Listed below are 7 crystals of space group Pmm2 that contain carbon together with their Poisson's ratio and lattice parameter a. These values were obtained from r2SCAN calculations in the unnamed code.

| crystal | Poisson's ratio | a (Å) |
|---|---|---|
| VWC2 | 0.26 | 2.762 |
| TiWC2 | 0.30 | 2.783 |
| TaNbCN | 0.25 | 2.863 |
| VW2MoC4 | 0.24 | 2.894 |
| RuW2MoC4 | 0.23 | 2.897 |
| TaW2MoC4 | 0.23 | 2.937 |
| Si7C | 0.21 | 3.635 |

As a rule, though not without exceptions, the crystals with the higher Poisson's ratio are those with the smaller lattice parameter a. This does not hold for TiWC2 and VWC2. The Poisson's ratio is 0.30 for TiWC2 and 0.26 for VWC2, whereas the lattice parameter a is 2.783 Å for TiWC2 and 2.762 Å for VWC2, so that the lattice parameter a of TiWC2 is larger.

Calculations of this kind do not establish whether all of these crystals can be made, and some of them exist only on paper.